# Density and band gap of crystals of two elements

For 14 crystals of two elements, the density and band gap were calculated with r2SCAN0. The calculations were run in VASP, and the results are collected in the table below. The mean atomic mass is not a calculated result. It follows directly from the chemical formula.

```
crystal     structure  density (g/cm³)  band gap (eV)  mean atomic mass (u)
CsI         CsCl type              4.4           5.87                129.91
KI        zinc blende              2.2           5.85                 83.00
CdTe      zinc blende              5.7           2.46                120.00
AgI       zinc blende              5.5           3.44                117.39
SrCl2        fluorite              3.1           7.67                 52.84
CaO          P6_3/mmc              2.8           5.52                 28.04
BaTe        rock salt              5.0           3.20                132.47
AgBr        rock salt              6.4           3.07                 93.89
GaSb      zinc blende              5.7           1.99                 95.74
KI          rock salt              3.1           6.00                 83.00
K2S      antifluorite              1.8           4.19                 36.75
AgCl        CsCl type              6.1           3.12                 71.66
ZrSe2       CdI2 type              5.4           1.86                 83.06
CaSe        rock salt              3.8           4.00                 59.52
```

The density ranges from 1.8 g/cm³ for K2S to 6.4 g/cm³ for AgBr. The table shows a tendency for the band gap to decrease as the density increases.

The tendency does not hold for AgCl and ZrSe2. Of the two, AgCl has the higher density, at 6.1 g/cm³ compared with 5.4 g/cm³. Its band gap, however, is larger: 3.12 eV compared with 1.86 eV. SrCl2 and K2S form a second exception. SrCl2 has the higher density of the two, at 3.1 g/cm³ against 1.8 g/cm³. Its band gap, however, is larger than that of K2S, at 7.67 eV against 4.19 eV. A mean density of 2.4 g/cm³ is found for the 3 crystals that contain potassium. The rest of the table gives a mean of 4.9 g/cm³.